# Maximum gap near the Fermi level, distance to the site's neighbours and change in volume per atom for point defects in crystals that contain nitrogen

Listed: maximum gap near the Fermi level, distance to the site's neighbours and change in volume per atom of 10 point defects in crystals that contain nitrogen. All values were calculated with PBE in VASP.

```
crystal    crystal structure                      defect  max. gap near the Fermi level (eV)  mean distance to neighbours (Å)  change in volume (%)
Ga3AlN4                   Pm                       25% C                                 1.3                             2.02                   3.5
BN               zinc blende                     3.7% Zn                                 3.9                             1.82                   3.1
AlN              zinc blende                    12.5% Zn                                 3.0                             2.01                   2.0
GaAlN2                    Cm  Ge-doped, cell of 32 atoms                                 2.5                             1.97                   1.2
Sc2AlInN4               C2/m  Zn-doped, cell of 32 atoms                                 1.7                             2.29                   1.2
MgZnSi2N4               P2_1                     6.25% C                                 2.5                             1.82                   1.1
Al3InN4                P-43m  Sn-doped, cell of 32 atoms                                 2.1                             2.11                   1.0
ScGaInN3                P3m1  Ge-doped, cell of 24 atoms                                 0.6                             1.98                   0.9
Al2InN3                 P3m1                    11.1% Sn                                 1.1                             2.08                   0.3
AlIn3N4                  R3m  Sc-doped, cell of 32 atoms                                 0.2                             2.09                  -0.6
```

Crystals with a larger maximum gap near the Fermi level mostly have a larger change in volume per atom as well. Ge-doped GaAlN2 and Ga3AlN4 with 25% C run against this. Ge-doped GaAlN2 has the larger maximum gap near the Fermi level (2.5 eV against 1.3 eV), but its change in volume per atom, 1.2 %, is smaller than the 3.5 % of Ga3AlN4 with 25% C. Split by whether they contain indium, the crystals give mean changes in volume per atom of 0.6 % (5 crystals) and 2.2 % (the rest).